Calculated Young's modulus, elastic constant C12 and Poisson's ratio for crystals of two elements

This table covers 14 crystals of two elements. Its columns give the Young's modulus, elastic constant C12 and Poisson's ratio. The numbers come from PET-MAD-S 1.6 calculations run in UPET.

```
crystal               Young's modulus (GPa)  C12 (GPa)  Poisson's ratio
IrW7 (Pm-3)                           319.2        147            0.293
V4N5 (I4/m)                           402.8        142            0.252
AlRh (CsCl type)                      267.6        108            0.243
Al2Pt (antifluorite)                   91.7        105            0.379
Zn2Au3 (R-3m)                          46.3         99            0.426
TaNb3 (Fm-3m)                          48.5         99            0.428
InCu3 (Cu3Au type)                    121.1         97            0.323
NbP (WC type)                         276.7         96            0.227
SrHg2 (P6/mmm)                         38.9         39            0.299
LiPb (P4/mmm)                          28.2         30            0.368
TiGe (rock salt)                      115.4         21            0.323
GaSb (rock salt)                       59.2         15            0.320
RbN3 (P4/mmm)                          19.2          8            0.340
KI (CsCl type)                         20.3          3            0.271
```

The Young's modulus is highest for V4N5. Its value is 402.8 GPa. The Young's modulus is lowest for RbN3. Its value is 19.2 GPa. Now compare the elastic constant C12 with the Young's modulus. Crystals with a higher elastic constant C12 mostly have a higher Young's modulus as well. This is a tendency, not a strict rule.

Take Al2Pt and NbP as a counterexample. Their elastic constant C12 values are 105 GPa and 96 GPa. Their Young's modulus values are 91.7 GPa and 276.7 GPa. So Al2Pt has the higher elastic constant C12, but its Young's modulus is lower. Look at InCu3 and NbP. They nearly share the same elastic constant C12: 97 GPa against 96 GPa. But the Young's modulus of InCu3 is 121.1 GPa, while that of NbP is 276.7 GPa.